## Data memo: density and volume per atom of crystals that contain hafnium

The table lists the density and volume per atom of 9 crystals that contain hafnium, calculated with SevenNet-l3i5 in SevenNet. The mean atomic mass is given for reference. It comes from the formula, not from the calculations.

```
crystal            density (g/cm³)  mean atomic mass (u)  volume per atom (Å³)
Zr3Hf3AlSn (R-3)              9.33                   119                 21.24
HfPbSO2 (P4/mmm)              8.48                    90                 17.61
HfGa2Co2 (I4/mmm)             9.91                    87                 14.61
Hf5TiN6 (P-3m1)              12.46                    85                 11.38
ZrHfN2 (C2/m)                10.34                    74                 11.96
Ba2HfTiO6 (Amm2)              6.94                    60                 14.27
Zr3HfO8 (Pm-3m)               7.13                    48                 11.26
HfTi2VO8 (Pmmm)               5.64                    38                 11.12
HfTi2VO8 (P-1)                5.65                    38                 11.10
```

Sorting by volume per atom shows a tendency: a larger volume per atom is usually paired with a higher mean atomic mass. Ba2HfTiO6 departs from the tendency relative to Hf5TiN6: a larger volume per atom (14.27 Å³ against 11.38 Å³) with a lower mean atomic mass (60 u against 85 u).

Averaged over the 4 crystals that contain titanium, the volume per atom is 11.97 Å³. Over the remaining crystals it is 15.34 Å³. Hf5TiN6 and Zr3HfO8 have nearly the same volume per atom (11.38 Å³ and 11.26 Å³) but clearly different mean atomic masses (85 u and 48 u).